**Gap between filled and empty levels and change in volume per atom of point defects in crystals that contain oxygen**

The following table gives calculated gap between filled and empty levels and change in volume per atom for 8 point defects in crystals that contain oxygen. The calculations used PBEsol and were carried out in the unnamed plane-wave code.

| crystal | crystal structure | defect | gap between filled and empty levels (eV) | change in volume (%) |
|---|---|---|---|---|
| MgZnO2 | Cm | Cu-doped, cell of 32 atoms | 0.000 | -0.188 |
| In2O3 | R-3c | Bi-doped, cell of 40 atoms | 0.940 | 1.672 |
| ScVO4 | I4_1/amd | Nb-doped, cell of 36 atoms | 2.724 | 1.792 |
| ZnO | rock salt | 3.7% Y | 0.000 | 2.706 |
| BiFeO3 | R3c | In-doped, cell of 40 atoms | 0.872 | 2.707 |
| MgO | rock salt | F-doped, cell of 32 atoms | 0.000 | 3.501 |
| AlAgO2 | Pna2_1 | Pb-doped, cell of 32 atoms | 0.000 | 4.324 |
| AuPO4 | C2/c | 4.17% Se | 1.218 | 5.148 |

Comparing the gap between filled and empty levels column with the change in volume per atom column, we find no clear pattern between the two.